## Table of change in volume per atom and distance to the site's neighbours for point defects in crystals that contain oxygen

The change in volume per atom and distance to the site's neighbours given here for 15 point defects in crystals that contain oxygen come from MACE-MPA-0 calculations in MACE 0.3.16.

```
crystal	crystal structure	defect	change in volume (%)	mean distance to neighbours (Å)
GeO2	Pbcn	25% Ag	7.995	2.0903
LuBO3	R-3c	25% Zn	6.347	1.8530
Hf2SiSnO8	I-4m2	Bi-doped, cell of 24 atoms	3.637	2.2022
ZrO2	P2_1/c	Y-doped, cell of 24 atoms	3.017	2.3133
MgSiO3	C2/m	Ag-doped, cell of 30 atoms	2.767	2.4068
CdO	zinc blende	25% Y	2.512	2.1720
NaLiTaNbO6	R3	Cd-doped, cell of 40 atoms	1.984	2.3476
Al2SiGeO7	Cm	3.57% F	1.358	1.7436
RhIrO4	Pmn2_1	6.25% N	0.348	1.9274
Ba2TaBiO6	R-3	Sb-doped, cell of 40 atoms	0.331	2.3693
Ta3NbN4O4	Cm	8.33% C	0.304	1.9889
LiNbO2	Cmcm	6.25% N, −1% biaxial strain in the (11-20) plane	0.222	2.1127
LaCuO2	R-3m	P-doped, cell of 32 atoms	0.167	2.0793
HfZn2SnO6	R3	Nb-doped, cell of 40 atoms	-0.621	2.0433
SiGeSn2O8	Cmmm	Ga-doped, cell of 24 atoms	-2.550	2.0012
```

The distance to the site's neighbours shows no clear dependence on the change in volume per atom in these data.